# Results for crystals of three elements: Poisson's ratio, Debye temperature and mean nearest-neighbour distance

In the table, calculated values of the Poisson's ratio, Debye temperature and mean nearest-neighbour distance are given for 14 crystals of three elements. The calculations were performed with UPET 0.3.1 at the PET-OMAD-S level.

| crystal | Poisson's ratio | elastic Debye temperature (K) | mean nearest-neighbour distance (Å) |
|---|---|---|---|
| Ga3In2N5 (R3m) | 0.300 | 468.09 | 1.994 |
| TaGe2Sn (P3m1) | 0.445 | 107.93 | 2.543 |
| Y3Zn2Tl (P-3m1) | 0.299 | 231.25 | 3.039 |
| LiMg2Ag3 (P-3m1) | 0.357 | 228.70 | 2.776 |
| Li6MgCl8 (Fm-3m) | 0.239 | 368.19 | 2.513 |
| Mg4ZnSb (R-3m) | 0.251 | 310.37 | 2.749 |
| Pt2SiGe (P2_1/c) | 0.348 | 282.93 | 2.430 |
| ZrHfPb4 (P-1) | 0.373 | 147.95 | 3.065 |
| ZnSiN2 (R3m) | 0.284 | 661.32 | 1.781 |
| Li2CuSn (F-43m) | 0.272 | 315.53 | 2.688 |
| Sc4Se3N (Pm-3m) | 0.257 | 436.53 | 2.602 |
| Cd6TeSe5 (R3) | 0.369 | 170.52 | 2.647 |
| KNa3H4 (Pm-3m) | 0.180 | 421.43 | 2.529 |
| MgZnTe2 (R3m) | 0.330 | 194.45 | 2.671 |

Where the Poisson's ratio is higher, the Debye temperature is mostly lower. Not every pair fits. For Ga3In2N5 the Poisson's ratio is 0.300 and the Debye temperature is 468.09 K. For Mg4ZnSb they are 0.251 and 310.37 K. The Debye temperature of Ga3In2N5 is higher, although its Poisson's ratio is higher.